**Density and volume per atom calculated for crystals that contain magnesium**

For each of 11 crystals that contain magnesium, the following table gives the density and volume per atom as calculated with PBE in VASP.

```
crystal,structure,density (g/cm³),volume per atom (Å³)
MgBe2SeS2,P4/mmm,1.80,28.5
Mg2Cl,Pnnm,1.96,23.7
Mg3B,P2_1,2.10,16.5
CsMg3,P4/mmm,2.27,37.6
MgS,P2_1/m,2.62,17.9
Mg4Cd,P1,2.85,24.4
Mg4BrO3,P-43m,2.98,15.7
Mg3Te2O,P-6m2,4.17,22.8
MgGe2,cubic Laves,4.57,20.5
Mg3Zn2O5,P1,4.79,9.8
MgSn2O3,R-3m,5.67,15.1
```

In most cases, a higher density goes together with a smaller volume per atom. This does not hold for Mg4Cd compared with Mg3B. With a higher density, 2.85 g/cm³ versus 2.10 g/cm³, Mg4Cd nonetheless has a larger volume per atom, 24.4 Å³ versus 16.5 Å³. Although Mg4Cd has the larger volume per atom, it is the denser of the two, because its atoms are heavier on average (41.9 u against 20.9 u for Mg3B). Density is the mean atomic mass divided by the volume per atom, and here the difference in mass outweighs the difference in volume. Averaged over the 4 entries that contain oxygen, the volume per atom is 15.8 Å³, whereas the remaining crystals average 24.2 Å³. The smallest volume per atom is found for Mg3Zn2O5 (9.8 Å³), the largest volume per atom for CsMg3 (37.6 Å³).